All values in the following table come from r2SCAN+rVV10 calculations in the unnamed plane-wave code and give the mean nearest-neighbour distance and band gap of 16 crystals that contain titanium.

```
crystal         structure  mean nearest-neighbour distance (Å)  band gap (eV)
TiIr3          Cu3Au type                               2.7154           0.00
Ti2NiW             P4/mmm                               2.6561           0.00
TiPtSi               Pnma                               2.4638           0.00
ZrHfTiN3             Imm2                               2.1989           0.00
TiTaC2               Pmmn                               2.1810           0.00
Ba2ZrTiO6          P4/mmm                               2.1739           2.24
Ba2HfTiO6            Pmm2                               2.1364           2.80
Sr2TiSnO6            I4/m                               2.0929           3.65
NaSr2LaTi4O12       P-42m                               2.0720           2.29
SrTi3O6            P4/mmm                               2.0709           0.00
Ti3AlN4              R-3m                               2.0652           0.00
ZrTiSnPbO6            R3m                               2.0289           2.29
ZrTi2Pb3O9           Pmm2                               2.0180           2.43
Zr2TiSnO8           I-42m                               1.9803           2.69
TiO2                 Pbcn                               1.8677           3.06
TiO2                Fd-3m                               1.8052           3.80
```

- Sorting the table by band gap shows the mean nearest-neighbour distance mostly falling, so crystals with a larger band gap usually have a smaller mean nearest-neighbour distance.
- Ba2ZrTiO6 and SrTi3O6 break the pattern: Ba2ZrTiO6 has the larger band gap of the two (2.24 eV versus 0.00 eV), and still its mean nearest-neighbour distance (2.1739 Å) is larger than that of SrTi3O6 (2.0709 Å).
- Ba2HfTiO6 and Ti3AlN4 also go against the tendency. The band gap of Ba2HfTiO6 is larger at 2.80 eV, compared with 0.00 eV for Ti3AlN4, but its mean nearest-neighbour distance is larger, 2.1364 Å against 2.0652 Å.
- TiIr3 shows the largest mean nearest-neighbour distance in this set, 2.7154 Å, and TiO2 (Fd-3m) the smallest, 1.8052 Å.